### Calculated formation energy, minimum optical phonon frequency, Poisson's ratio and bulk modulus of crystals that contain scandium

For 10 crystals that contain scandium, we calculated the formation energy, minimum optical phonon frequency, Poisson's ratio and bulk modulus with MACE-MPA-0 in MACE, and the results are collected in the table below.

```
crystal,structure,formation energy (eV/atom),min. optical phonon at Γ (cm⁻¹),Poisson's ratio,bulk modulus (GPa)
Sc5PtSb3,P6_3/mcm,-0.9251,40.9,0.269,73.0
ScGaIn4N6,C2/m,-0.1226,28.2,0.283,167.1
YScGaN3,P3m1,-1.1765,63.1,0.303,171.0
ScTaSi2O8,I-4,-3.0326,175.5,0.308,212.5
Sc5Al3N8,P-6m2,-1.5608,110.0,0.309,169.8
Sc2HfO5,Cmc2_1,-3.7174,87.8,0.310,155.4
Y2Sc2AlInAs6,P2/m,-0.8749,46.2,0.312,76.5
ScGaO3,C2/c,-2.7020,54.0,0.330,110.7
Sc2O3,P-3m1,-3.5786,178.1,0.382,168.6
Sc2FeGe2Sn4,I4/mmm,-0.1545,23.4,0.447,65.9
```

At −0.1226 eV/atom, the formation energy of ScGaIn4N6 is the highest in the table. That of Sc2HfO5, −3.7174 eV/atom, is the lowest. Across the table, minimum optical phonon frequency and formation energy broadly move in opposite directions. For ScTaSi2O8 and Sc2HfO5, the trend does not hold: the minimum optical phonon frequency is 175.5 cm⁻¹ for ScTaSi2O8 and 87.8 cm⁻¹ for Sc2HfO5, whereas the formation energy is −3.0326 eV/atom and −3.7174 eV/atom, respectively, so the formation energy of ScTaSi2O8 is higher. Averaged over the 4 crystals that contain oxygen, the formation energy is −3.2576 eV/atom. The remaining ones average −0.8024 eV/atom.